Effective electron mass and band gap calculated for crystals of space group C2

For 6 crystals of space group C2, the effective electron mass and band gap are given in the following table. The values were obtained from calculations with rSCAN in GPAW 26.7.0. Before these calculations, the crystal structures had been relaxed with PBEsol.

```
crystal      electron mass (mₑ)  band gap (eV)
CsRbSnI3Br3                0.39            0.9
Ga3In2N5                   0.11            1.1
ZrHfTeSeS2                 1.22            1.4
YAlN2                      0.67            2.3
GaAlN2                     0.26            2.7
Si2GeO6                    0.52            5.4
```

A clear link between effective electron mass and band gap is not apparent in this set of crystals. For ZrHfTeSeS2, the effective electron mass is largest in the table, at 1.22 mₑ. For Ga3In2N5, it is smallest, at 0.11 mₑ.